For 12 films that contain nitrogen we calculated the work function and density of states near the Fermi level with r2SCAN, using VASP 6.6.1, and the results are collected in the table below. The crystal structures had been relaxed beforehand with PBE.

```
crystal           crystal structure    film  work function (eV)  DOS within 0.2 eV of the Fermi level (states/eV per atom)
Zr2HfN3(110)                 I4/mmm   9.2 Å                 2.0                                                       0.38
Hf5CN4(110)                    I4/m  15.3 Å                 2.5                                                       0.31
ZrTi2N3(010)                   Immm   6.6 Å                 2.6                                                       0.41
Nb4CN2(100)                  I4/mmm  11.1 Å                 3.3                                                       0.48
Mo2N(11-20)                    R-3m   7.3 Å                 4.1                                                       0.81
Ta2Nb2CN3(11-20)               P3m1   4.5 Å                 4.1                                                       0.78
V2CN(110)                    P4/mmm  10.3 Å                 4.1                                                       0.68
TaNbN2(100)                    Imm2   7.4 Å                 4.4                                                       0.45
VWCN(11-20)                     R3m   9.1 Å                 4.4                                                       0.57
TaN(10-10)                NiAs type  10.1 Å                 4.5                                                       0.27
MoN(11-20)                  WC type   5.7 Å                 4.5                                                       0.38
FeN(110)                zinc blende  10.5 Å                 5.0                                                       0.62
```

Sorting the crystals by work function gives no clear ordering of the density of states near the Fermi level.